Change in volume per atom and maximum gap near the Fermi level of calcium-doped crystals

We calculated the change in volume per atom and maximum gap near the Fermi level of 9 calcium-doped crystals with PBE, running the calculations in VASP. The table gathers the results.

```
crystal	crystal structure	defect	change in volume (%)	max. gap near the Fermi level (eV)
La2AlGaO6	R-3	Ca-doped, cell of 30 atoms	-0.745	4.48
Sr2HfO4	Pbam	Ca-doped, cell of 28 atoms	-1.355	3.50
NaLiC2	Imm2	Ca-doped, cell of 32 atoms	2.565	2.98
LaLuSO2	P3m1	Ca-doped, +1.5% biaxial strain in the (0001) plane, cell of 35 atoms	-0.388	2.54
K2PH4N	Pm	Ca-doped, cell of 32 atoms	-3.842	1.95
SrTiO3	P4mm	Ca-doped, cell of 30 atoms	-0.171	1.91
YHSe	P-6m2	Ca-doped, +0.5% biaxial strain in the (0001) plane, cell of 24 atoms	0.061	1.58
Rb2Sn2O3	R-3m	Ca-doped, cell of 28 atoms	-3.931	1.29
ScAlSb2	R3m	Ca-doped, cell of 28 atoms	1.053	0.80
```

It is worth checking whether maximum gap near the Fermi level and change in volume per atom are related. In this table they show no clear connection. The largest change in volume per atom belongs to Ca-doped NaLiC2 (2.565 %), the smallest to Ca-doped Rb2Sn2O3 (-3.931 %).